For 19 crystals of space group R3m that contain arsenic, isotopically pure lattice thermal conductivity at 300 K, maximum zone-centre phonon frequency without LO shift, lattice parameter a and density were calculated with PBEsol in the unnamed plane-wave code and are given in the table. These results say nothing about whether each crystal can be made. Some of them exist only on paper.

```
crystal,"lattice thermal conductivity at 300 K, single isotopes (W/(m K))","max. phonon at Γ, no LO shift (cm⁻¹)",a (Å),density (g/cm³)
In7Sb3As4,8,208.41,4.439,5.635
CuGeAsTe,12,244.72,4.096,5.813
Ga2In5As7,13,249.67,4.220,5.515
Ga7Sb3As4,16,255.38,4.146,5.433
Ga4In3As7,14,262.51,4.132,5.442
In5SbAs3P,10,296.20,4.335,5.477
In4SbAs2P,10,302.51,4.340,5.452
AlIn4As5,16,349.34,4.247,5.281
Al5Sb4As,27,352.68,4.287,4.151
Al2In3As5,15,358.04,4.186,4.944
Ga7As6P,29,358.77,3.980,5.157
Ga7Sb2As2P3,15,360.66,4.028,4.996
CuGeAsS,18,363.78,3.824,5.119
Ga3AlAs4,30,366.36,4.006,4.897
Ga5As3P2,30,367.37,3.939,4.883
Al7Sb3As4,24,370.82,4.158,3.976
Al2Ga3As5,30,375.53,4.007,4.658
GaAl3As4,38,376.27,4.011,4.100
B7Sb2As2P3,173,793.63,3.395,4.809
```

Where the maximum zone-centre phonon frequency without LO shift was higher, the isotopically pure lattice thermal conductivity at 300 K was mostly higher too. The comparison of In4SbAs2P with Ga7Sb3As4 ran the other way. With 302.51 cm⁻¹ against 255.38 cm⁻¹, In4SbAs2P had the higher maximum zone-centre phonon frequency without LO shift, yet its isotopically pure lattice thermal conductivity at 300 K of 10 W/(m K) was lower than the 16 W/(m K) of Ga7Sb3As4.

Going down the group in Al7Sb3As4 24 W/(m K), Ga7Sb3As4 16 W/(m K), In7Sb3As4 8 W/(m K), the isotopically pure lattice thermal conductivity at 300 K decreased at every step. Of the crystals listed, B7Sb2As2P3 had the highest isotopically pure lattice thermal conductivity at 300 K, 173 W/(m K), and In7Sb3As4 the lowest isotopically pure lattice thermal conductivity at 300 K, 8 W/(m K).